**Volume per atom and degree of spin polarisation near the Fermi level of crystals of space group I4mm**

For 6 crystals of space group I4mm, the volume per atom and degree of spin polarisation near the Fermi level listed here come from calculations with PBEsol, carried out in Quantum ESPRESSO.

| crystal | volume per atom (Å³) | degree of spin polarisation (%) |
|---|---|---|
| ZrCr2CN2 | 9.847 | 24.55 |
| ZrHfVN3 | 10.778 | 28.04 |
| Fe2Co2Ni | 10.841 | 76.01 |
| MnFeCo | 11.055 | 37.59 |
| SrCaVO4 | 12.255 | 81.77 |
| CoRhRu | 12.404 | 6.51 |

The largest volume per atom in the table belongs to CoRhRu, at 12.404 Å³, while ZrCr2CN2 sits at the other end with 9.847 Å³. Knowing the degree of spin polarisation near the Fermi level of a crystal here says little about its volume per atom, as the two do not follow each other in any clear way.